Data on minimum direct gap and density for crystals that contain magnesium

Calculations with r2SCAN in the unnamed plane-wave code give the minimum direct gap and density of 17 crystals that contain magnesium, collected in the table.

| crystal | structure | minimum direct gap (eV) | density (g/cm³) |
|---|---|---|---|
| MgAg2GeTe4 | I-42m | 0.336 | 5.34 |
| MgPbAsP | I2_12_12_1 | 0.475 | 5.04 |
| YMg2TaO6 | P4/mmm | 1.286 | 4.96 |
| MgZn2Cd2Te5 | R3m | 1.297 | 5.24 |
| Mg2InCuS4 | I-42m | 1.528 | 3.36 |
| MgCd2Te3 | P3m1 | 1.586 | 5.03 |
| MgZn2Te3 | Pmm2 | 1.990 | 4.92 |
| Mg2CdWO6 | Imm2 | 2.189 | 4.91 |
| MgAl4As4Se | R3m | 2.206 | 3.61 |
| MgZn3O4 | C2/m | 2.379 | 6.14 |
| Mg2AlAgSe4 | I-42m | 2.462 | 4.07 |
| MgZnO2 | Pmc2_1 | 2.661 | 4.28 |
| KLuMgH6 | P3m1 | 2.688 | 4.39 |
| MgCdH3F | Amm2 | 2.915 | 3.82 |
| Li2MgSiSe3S | Cm | 3.003 | 3.09 |
| NaMgGaO3 | C2/c | 3.075 | 3.94 |
| MgSe | P4_2/mnm | 3.292 | 3.13 |

Crystals with a larger minimum direct gap tend to have a lower density. KLuMgH6 departs from this trend: its minimum direct gap of 2.688 eV exceeds the 1.528 eV of Mg2InCuS4, yet its density of 4.39 g/cm³ is higher than the 3.36 g/cm³ of Mg2InCuS4. The comparison of MgZn3O4 with YMg2TaO6 shows the same kind of deviation, as MgZn3O4 has a larger minimum direct gap, 2.379 eV compared with 1.286 eV, and nevertheless a higher density, 6.14 g/cm³ compared with 4.96 g/cm³. At the extremes of density lie MgZn3O4, with 6.14 g/cm³, and Li2MgSiSe3S, with 3.09 g/cm³. With similar minimum direct gaps of 2.189 eV and 2.206 eV, Mg2CdWO6 and MgAl4As4Se still differ markedly in density: 4.91 g/cm³ against 3.61 g/cm³.

Not all of these crystals are known to be synthesisable, and calculations alone cannot settle the question. Some exist only on paper.